**Computed elastic constant C11, minimum optical phonon frequency and shear modulus of crystals of space group R3m**

Below are the elastic constant C11, minimum optical phonon frequency and shear modulus of 9 crystals of space group R3m. Every value was computed with PET-OMat-S using UPET 0.3.1.

\begin{tabular}{lrrr}
\hline
crystal & C11 (GPa) & min. optical phonon at Γ (cm⁻¹) & shear modulus (GPa) \\
\hline
Mn2CoAgSb2 & 127.25 & 70.5 & 31.1 \\
Mn2CoAuSb2 & 141.07 & 67.1 & 36.3 \\
Si6SnPb & 121.20 & 58.9 & 36.6 \\
Mn2CoCuSb2 & 155.18 & 83.1 & 46.1 \\
AlGa4P5 & 150.28 & 56.8 & 49.4 \\
VAlC2 & 255.03 & 189.7 & 56.0 \\
Ta2Si3C5 & 369.17 & 68.8 & 102.0 \\
Hf2Nb2RuN5 & 456.41 & 67.8 & 111.4 \\
Ta3VWC5 & 536.33 & 64.5 & 176.0 \\
\hline
\end{tabular}

The shear modulus is highest for Ta3VWC5 and lowest for Mn2CoAgSb2, at 176.0 GPa and 31.1 GPa respectively. A higher elastic constant C11 tends to go with a higher shear modulus, although not in every case.

This does not hold for Mn2CoAgSb2 and Si6SnPb. The elastic constant C11 of Mn2CoAgSb2 is higher (127.25 GPa against 121.20 GPa), but its shear modulus of 31.1 GPa is lower than the 36.6 GPa of Si6SnPb. Replacing one element by the one below it in its group gives the series Mn2CoCuSb2 46.1 GPa, Mn2CoAgSb2 31.1 GPa, Mn2CoAuSb2 36.3 GPa, and the shear modulus follows no consistent direction. Taking only the 3 crystals that contain carbon, the mean shear modulus is 111.3 GPa. For the others it is 51.8 GPa.